This screening covers 8 point defects in crystals that contain sulfur. For each crystal, the maximum gap near the Fermi level, change in volume per atom and distance to the site's neighbours were computed at the optPBE-vdW level using VASP 6.6.1.

```
crystal    crystal structure                      defect  max. gap near the Fermi level (eV)  change in volume (%)  mean distance to neighbours (Å)
Hf2PtS6                P-3m1   P-doped, cell of 36 atoms                                0.45                  -1.5                           2.5657
SiS2               CdI2 type  Nb-doped, cell of 27 atoms                                0.84                   2.4                           2.4753
CuBS2                  I-42d  Cd-doped, cell of 40 atoms                                1.75                   1.9                           2.5010
In2S3                   R-3c                       25% Y                                1.04                   3.0                           2.7445
CuIrGeS4                Imma  Al-doped, cell of 28 atoms                                0.61                  -0.3                           2.4192
Mo4Se7S                  R3m  As-doped, cell of 24 atoms                                0.56                  -1.5                           2.5537
MgCu2SiS4             Pmn2_1  In-doped, cell of 32 atoms                                1.51                   3.0                           2.4749
GeS2                P4_2/nmc  Se-doped, cell of 24 atoms                                0.62                   1.1                           2.3993
```

Of all crystals listed, Cd-doped CuBS2 has the largest maximum gap near the Fermi level (1.75 eV). P-doped Hf2PtS6 has the smallest maximum gap near the Fermi level (0.45 eV). The maximum gap near the Fermi level generally increases with the change in volume per atom. This holds for most, though not necessarily all, of the crystals. Compare In2S3 with 25% Y with Cd-doped CuBS2. The change in volume per atom is 3.0 % for In2S3 with 25% Y and 1.9 % for Cd-doped CuBS2. The maximum gap near the Fermi level, however, is 1.04 eV for In2S3 with 25% Y and 1.75 eV for Cd-doped CuBS2, so that of In2S3 with 25% Y is smaller. The mean maximum gap near the Fermi level is 1.29 eV for the 3 crystals that contain copper. It is 0.70 eV for all other crystals listed.